Calculated mean nearest-neighbour distance, electron affinity and minimum direct gap of films with (11-20) faces

For 8 films with (11-20) faces we list here the mean nearest-neighbour distance, electron affinity and minimum direct gap, which were obtained from calculations with PBE+D3, carried out in CP2K 2026.2.

| crystal | crystal structure | film | mean nearest-neighbour distance (Å) | electron affinity (eV) | minimum direct gap (eV) |
|---|---|---|---|---|---|
| InSb(11-20) | wurtzite | 9.4 Å | 2.8454 | 3.712 | 1.001 |
| HgCdTe2(11-20) | P3m1 | 4.6 Å | 2.7805 | 3.398 | 1.938 |
| CdHgSeS(11-20) | R3m | 6.5 Å | 2.5560 | 4.398 | 1.177 |
| GaInSbP(11-20) | R3m | 6.4 Å | 2.4938 | 4.492 | 0.571 |
| LaLuO3(11-20) | P3m1 | 5.6 Å | 2.1783 | 1.355 | 2.893 |
| GaInAsN(11-20) | – | 8 Å, As at the surface | 2.1019 | 4.528 | 0.571 |
| Ga2In2AsPN2(11-20) | – | 8 Å, P at the surface | 2.0892 | 4.653 | 0.618 |
| BaGeF6(11-20) | R-3m | 11.2 Å | 1.9609 | 3.576 | 5.386 |

Averaged over the 4 crystals that contain indium, the minimum direct gap comes to 0.690 eV, compared with 2.849 eV for the remainder. The electron affinity broadly moves against the minimum direct gap, so that crystals whose minimum direct gap is larger tend to have an electron affinity that is smaller. The tendency does not hold everywhere. Compared with GaInSbP(11-20), Ga2In2AsPN2(11-20) has the larger minimum direct gap (0.618 eV against 0.571 eV) but an electron affinity that is larger, 4.653 eV against 4.492 eV.